The table below lists the maximum atomic spin moment and gap between filled and empty levels of 11 point defects in crystals that contain silicon. All values were calculated with vdW-DF-cx in SIESTA. The crystal structures used here had been relaxed beforehand with a different method, r2SCAN.

| crystal | crystal structure | defect | max. spin moment of an atom (μB) | gap between filled and empty levels (eV) |
|---|---|---|---|---|
| SiS2 | I-42d | Bi-doped, cell of 48 atoms | 0.18 | 0.04 |
| ZnSiO3 | R-3 | B-doped, cell of 40 atoms | 0.21 | 0.00 |
| SiGe | zinc blende | Na-doped, cell of 54 atoms | 0.22 | 0.00 |
| Al2SiO5 | P-1 | Al-on-Si antisite (site 1 of 2), cell of 32 atoms | 0.25 | 0.00 |
| LaTaSi2O8 | I-4m2 | La vacancy, cell of 47 atoms | 0.26 | 0.00 |
| La2Si2O7 | P2_1/m | 12.5% Bi | 0.28 | 0.62 |
| MgCu2SiSe4 | Pmn2_1 | Cl-doped, cell of 32 atoms | 0.40 | 0.21 |
| ZrSi5N8 | I-4 | N vacancy (next to 3 Si), cell of 27 atoms | 0.42 | 0.22 |
| SnSiO4 | P2_1 | Ga-doped, cell of 24 atoms | 0.47 | 0.18 |
| SiGe3O8 | Cmmm | As-doped, cell of 24 atoms | 0.54 | 0.27 |
| SiO2 | P4_2/mnm | Re-doped, cell of 48 atoms | 0.66 | 0.22 |

As a rule, crystals with a larger maximum atomic spin moment are seen to have a larger gap between filled and empty levels as well, although there are exceptions. An exception to this tendency is formed by Ga-doped SnSiO4 and La2Si2O7 with 12.5% Bi. The maximum atomic spin moment of Ga-doped SnSiO4 is larger (0.47 μB against 0.28 μB), yet its gap between filled and empty levels (0.18 eV) is smaller than that of La2Si2O7 with 12.5% Bi (0.62 eV). A further exception is found for the Al-on-Si antisite in Al2SiO5 and Bi-doped SiS2. The larger maximum atomic spin moment is held by the Al-on-Si antisite in Al2SiO5 (0.25 μB against 0.18 μB), yet its gap between filled and empty levels is smaller: 0.00 eV compared with 0.04 eV for Bi-doped SiS2.